## Crystals that contain cobalt: band gap on the k-point mesh and maximum atomic spin moment

The table covers 13 crystals that contain cobalt. Their band gap on the k-point mesh and maximum atomic spin moment were obtained from calculations with r2SCAN in VASP. The crystal structures had been relaxed beforehand with PBE+U. Zero stands for any gap under 0.1 eV. Unlike the other columns, the mean atomic mass does not come from the calculations but from the formula.

```
crystal               gap on the k-point mesh (eV)  max. spin moment of an atom (μB)  mean atomic mass (u)
Lu3CoO6 (Cmc2_1)                              0.92                              2.93                  68.0
MnCoGe2O6 (C2/c)                              0.00                              4.56                  35.5
Ca3FeCoO6 (R-3c)                              0.00                              4.02                  30.1
MnCoBi2O6 (C2/c)                              0.67                              3.05                  62.8
YCoAgF6 (P321)                                2.01                              2.78                  41.1
MgCoSnO4 (Pnma)                               0.54                              2.69                  38.0
Ca2CoSn2O7 (P-42_1m)                          0.15                              2.63                  40.7
CaCo3O4 (P4_2mc)                              0.00                              2.54                  35.1
Ca3CoNiO6 (R-3c)                              0.00                              1.70                  30.4
Rb6CoGe2O8 (P-1)                              1.36                              2.62                  49.7
Fe2CoO3 (Immm)                                0.16                              3.61                  36.4
Mn5Be3Co4O16 (C2)                             0.64                              4.42                  28.3
Na2MnCoF7 (Imma)                              0.00                              3.82                  26.6
```

A similar mean atomic mass does not imply a similar band gap on the k-point mesh: YCoAgF6 has 41.1 u and 2.01 eV, Ca2CoSn2O7 has 40.7 u and 0.15 eV. Where the mean atomic mass is higher, the band gap on the k-point mesh is usually larger too. MnCoGe2O6 has a higher mean atomic mass than Mn5Be3Co4O16, 35.5 u against 28.3 u, but a smaller band gap on the k-point mesh, 0.00 eV against 0.64 eV. This runs against the trend. Likewise, Lu3CoO6 has a higher mean atomic mass than YCoAgF6 (68.0 u vs. 41.1 u) but the smaller band gap on the k-point mesh of the two (0.92 eV vs. 2.01 eV).